# Results for crystals of space group R3m: elastic constant C11 and c-axis phonon-limited resistivity at 300 K

The table lists the elastic constant C11 and c-axis phonon-limited resistivity at 300 K of 16 crystals of space group R3m, calculated with PBEsol in the unnamed code.

\begin{tabular}{lrr}
\hline
crystal & C11 (GPa) & c-axis phonon-limited resistivity at 300 K (μΩ cm) \\
\hline
TaNbMoC2 & 507.3 & 18.6 \\
NbVBC & 494.5 & 36.0 \\
TiNbMoC2 & 471.3 & 19.9 \\
HfVWC2 & 465.3 & 19.7 \\
HfVMoC2 & 448.6 & 23.5 \\
ZrNbMoC2 & 442.6 & 24.7 \\
ZrVWC2 & 440.5 & 21.1 \\
VWPC & 395.3 & 53.5 \\
Ta2GaC & 375.6 & 62.4 \\
Ta2AlC & 372.0 & 56.6 \\
V2AlC & 362.2 & 55.6 \\
ZrTiVC2 & 358.6 & 41.1 \\
NbVCS & 356.2 & 66.8 \\
GaMo2C & 351.3 & 39.4 \\
HfTiC & 312.8 & 39.4 \\
WMoGe & 276.9 & 80.7 \\
\hline
\end{tabular}

There is a general trend in the table. When the c-axis phonon-limited resistivity at 300 K is higher, the elastic constant C11 is in most cases lower. The trend does not hold for Ta2GaC and HfTiC. Although Ta2GaC has the higher c-axis phonon-limited resistivity at 300 K, 62.4 μΩ cm compared with 39.4 μΩ cm, its elastic constant C11 of 375.6 GPa is higher than that of HfTiC, 312.8 GPa. The comparison of Ta2AlC with GaMo2C shows the same kind of departure. Although Ta2AlC has a higher c-axis phonon-limited resistivity at 300 K than GaMo2C (56.6 μΩ cm versus 39.4 μΩ cm), its elastic constant C11 is higher, 372.0 GPa as opposed to 351.3 GPa.